**Point defects in crystals that contain phosphorus: maximum shift of a host atom, outward shift of the neighbours and maximum gap near the Fermi level**

The table below gives the maximum shift of a host atom, outward shift of the neighbours and maximum gap near the Fermi level of 11 point defects in crystals that contain phosphorus, calculated with PBE in VASP.

<table>
<tr><th>crystal</th><th>crystal structure</th><th>defect</th><th>max. shift of a host atom (Å)</th><th>mean outward shift of neighbours (Å)</th><th>max. gap near the Fermi level (eV)</th></tr>
<tr><td>Al2AsP</td><td>P-4m2</td><td>As vacancy, cell of 31 atoms</td><td>0.37</td><td>-0.26</td><td>0.370</td></tr>
<tr><td>NbPO5</td><td>P4/nmm</td><td>P vacancy, cell of 27 atoms</td><td>0.32</td><td>-0.14</td><td>2.208</td></tr>
<tr><td>AsPTe3</td><td>–</td><td>Te-on-P antisite, sheet, cell of 30 atoms</td><td>0.30</td><td>0.23</td><td>0.384</td></tr>
<tr><td>AlIn2P3</td><td>P3m1</td><td>In vacancy (site 1 of 2), cell of 23 atoms</td><td>0.24</td><td>-0.23</td><td>1.023</td></tr>
<tr><td>BP</td><td>I-4m2</td><td>P-on-B antisite, +1.6% biaxial strain in the (001) plane, cell of 32 atoms</td><td>0.23</td><td>0.23</td><td>0.469</td></tr>
<tr><td>In2PN</td><td>R3m</td><td>N vacancy (site 2 of 2), cell of 31 atoms</td><td>0.23</td><td>0.02</td><td>0.243</td></tr>
<tr><td>AlGaInP3</td><td>P3m1</td><td>Ga-on-P antisite (next to 1 Al and 3 Ga), cell of 24 atoms</td><td>0.15</td><td>0.09</td><td>0.360</td></tr>
<tr><td>GaIn3P4</td><td>Cm</td><td>Ga-on-In antisite (site 2 of 3), cell of 32 atoms</td><td>0.14</td><td>-0.12</td><td>0.413</td></tr>
<tr><td>Li3PSe2S2</td><td>Fmm2</td><td>S-on-Se antisite, cell of 32 atoms</td><td>0.14</td><td>-0.11</td><td>2.301</td></tr>
<tr><td>Al4Sb2AsP</td><td>Pm</td><td>As-on-P antisite, cell of 32 atoms</td><td>0.07</td><td>0.07</td><td>0.365</td></tr>
<tr><td>Al5GaAs4P2</td><td>Cm</td><td>As-on-P antisite, cell of 36 atoms</td><td>0.07</td><td>0.07</td><td>1.433</td></tr>
</table>

The values of maximum gap near the Fermi level span the interval between the N vacancy in In2PN, with 0.243 eV, and the S-on-Se antisite in Li3PSe2S2, with 2.301 eV. There is no evident connection here between outward shift of the neighbours and maximum gap near the Fermi level.